This table collects density of states near the Fermi level and work function for 9 films that contain yttrium, each calculated with r2SCAN in VASP. Geometries come from a prior relaxation with PBE.

```
crystal          crystal structure                     film  DOS within 0.2 eV of the Fermi level (states/eV per atom)  work function (eV)
YCu(110)                 CsCl type                    9.8 Å                                                        0.8               3.248
Y3Al2(100)                P4_2/mnm                    4.1 Å                                                        1.1               3.170
LiYGa4(11-20)                P-6m2                    6.5 Å                                                        0.6               4.318
YB12(001)                    Fm-3m                    3.7 Å                                                        0.3               5.982
Li2Y3Ga4(11-20)                  –  13 Å, Li at the surface                                                        0.7               3.680
YB6(111)                     Pm-3m                    9.5 Å                                                        0.1               4.332
YCo2B2(101)                 I4/mmm                   10.0 Å                                                        0.4               4.843
YAlNi(10-10)                 P-62m                   18.1 Å                                                        0.8               3.005
YSb(001)                         –    9 Å, Y at the surface                                                        0.1               3.821
```

As a rule, the entries with a larger work function are those with a lower density of states near the Fermi level. The trend does not hold for YCo2B2(101) and YSb(001). Although the work function of YCo2B2(101) is larger (4.843 eV versus 3.821 eV), its density of states near the Fermi level is higher (0.4 states/eV per atom versus 0.1 states/eV per atom). The 3 crystals that contain boron have a mean density of states near the Fermi level of 0.3 states/eV per atom, the others one of 0.7 states/eV per atom.